Films with (010) faces and their ionisation energy and minimum direct gap

The ionisation energy and minimum direct gap given here for 18 films with (010) faces are calculated values, obtained with PBEsol in GPAW 26.7.0. The structures used had been relaxed beforehand with PBE.

| crystal | crystal structure | film | ionisation energy (eV) | minimum direct gap (eV) |
|---|---|---|---|---|
| Ge2Sb2Te5(010) | Cm | 12.2 Å | 4.5 | 0.583 |
| NaCuO2(010) | C2/m | 8.3 Å | 4.2 | 0.621 |
| AlIn2As3(010) | Cc | 6.4 Å | 5.0 | 0.774 |
| Ge2BiSbTe5(010) | Cm | 6.2 Å | 4.5 | 0.837 |
| CuSbSe2(010) | Pnma | 4.0 Å | 4.6 | 0.848 |
| Si2GeN4(010) | P2_1/m | 7.5 Å | 5.9 | 0.939 |
| GaIn2Sb2As(010) | Cm | 4.5 Å | 4.9 | 1.513 |
| Al2GaAsP2(010) | Imm2 | 17.8 Å | 5.3 | 1.526 |
| AlGaInP3(010) | Imm2 | 4.0 Å | 5.6 | 1.656 |
| Ta2O5(010) | Cmmm | 19.7 Å | 5.7 | 1.676 |
| HfO2(010) | P2_1/c | 10.4 Å | 3.8 | 1.986 |
| GaAlN2(010) | Cm | 7.9 Å | 5.8 | 2.122 |
| AlAuC2N4(010) | C2/m | 7.9 Å | 5.5 | 2.246 |
| Si2N2O(010) | Cmc2_1 | 5.5 Å | 6.4 | 2.745 |
| TeO2(010) | P2_12_12_1 | 5.1 Å | 5.4 | 2.938 |
| HfTiO4(010) | P2_1/m | 5.5 Å | 7.4 | 3.646 |
| ZrHfO4(010) | Pmmn | 3.6 Å | 6.3 | 3.700 |
| PbF2(010) | Pnma | 7.8 Å | 6.5 | 4.328 |

Crystals with a larger minimum direct gap tend to have a higher ionisation energy as well. The tendency is not followed by HfO2(010) and AlIn2As3(010). Although the minimum direct gap of HfO2(010) is larger (1.986 eV against 0.774 eV), its ionisation energy is lower than that of AlIn2As3(010) (3.8 eV against 5.0 eV). A further exception is formed by TeO2(010) and Si2GeN4(010): TeO2(010) has the larger minimum direct gap of the two (2.938 eV against 0.939 eV), yet its ionisation energy is lower than that of Si2GeN4(010) (5.4 eV against 5.9 eV). Values of minimum direct gap extend from 0.583 eV, calculated for Ge2Sb2Te5(010), up to 4.328 eV, calculated for PbF2(010). The mean minimum direct gap is 3.111 eV among the 3 crystals that contain hafnium and 1.690 eV among the others.